**Computed mean nearest-neighbour distance, formation energy and c-axis Drude plasma energy for a set of crystals that contain lutetium**

This table gives calculated mean nearest-neighbour distance, formation energy and c-axis Drude plasma energy for 6 crystals that contain lutetium. The method is PBE, and the program is VASP.

\begin{tabular}{lrrr}
\hline
crystal & mean nearest-neighbour distance (Å) & formation energy (eV/atom) & c-axis Drude plasma energy (eV) \\
\hline
LuAg2 & 3.007 & -0.316 & 4.679 \\
LuPd2 & 2.902 & -0.780 & 4.938 \\
LuNi2P2C & 2.032 & -0.509 & 3.975 \\
LuNi2B2C & 1.849 & -0.510 & 4.488 \\
LuPb2 & 3.315 & -0.126 & 5.635 \\
LuAu2 & 2.966 & -0.853 & 5.241 \\
\hline
\end{tabular}

Of all entries, LuPb2 shows the highest c-axis Drude plasma energy and LuNi2P2C the lowest c-axis Drude plasma energy. As a rule, though not without exceptions, a larger mean nearest-neighbour distance goes with a higher c-axis Drude plasma energy in this table. LuAg2 and LuPd2 go against the tendency. With 3.007 Å against 2.902 Å, the mean nearest-neighbour distance of LuAg2 is larger, while its c-axis Drude plasma energy, 4.679 eV, is lower than that of LuPd2, 4.938 eV.